For 12 crystals of space group Pm-3m that contain carbon, I calculated the density of states near the Fermi level, volume per atom and elastic constant C44 with PBE in GPAW, and the results are in the table below.

| crystal | DOS within 0.2 eV of the Fermi level (states/eV per atom) | volume per atom (Å³) | C44 (GPa) |
|---|---|---|---|
| Hf4C3N | 0.2 | 12.413 | 180.2 |
| Mn3GaC | 0.8 | 11.127 | 93.5 |
| Co3PbC | 0.7 | 11.912 | 66.1 |
| TaMo3C4 | 0.6 | 10.612 | 133.3 |
| Mn3AlC | 0.7 | 11.051 | 106.9 |
| Ti4C3N | 0.2 | 10.031 | 187.7 |
| Mn3InC | 1.1 | 12.272 | 35.0 |
| HfTa3C4 | 0.3 | 11.515 | 186.3 |
| Sc3PbC | 0.5 | 18.917 | 72.6 |
| Sc3SnC | 0.5 | 18.558 | 77.0 |
| Sc3AlC | 0.2 | 18.297 | 80.6 |
| Ti3TaC4 | 0.2 | 10.482 | 183.1 |

In terms of elastic constant C44, the range runs from 35.0 GPa for Mn3InC up to 187.7 GPa for Ti4C3N. There is a tendency for a higher elastic constant C44 to come with a smaller volume per atom. Against this, Hf4C3N has a higher elastic constant C44 than Mn3GaC (180.2 GPa against 93.5 GPa), while its volume per atom is larger: 12.413 Å³ against 11.127 Å³. Another case is HfTa3C4, which has a higher elastic constant C44 than TaMo3C4 (186.3 GPa vs. 133.3 GPa) and still ends up with a larger volume per atom: 11.515 Å³, compared with 10.612 Å³ for TaMo3C4. Each step down the group in Mn3AlC 106.9 GPa, Mn3GaC 93.5 GPa, Mn3InC 35.0 GPa gives a lower value of the elastic constant C44.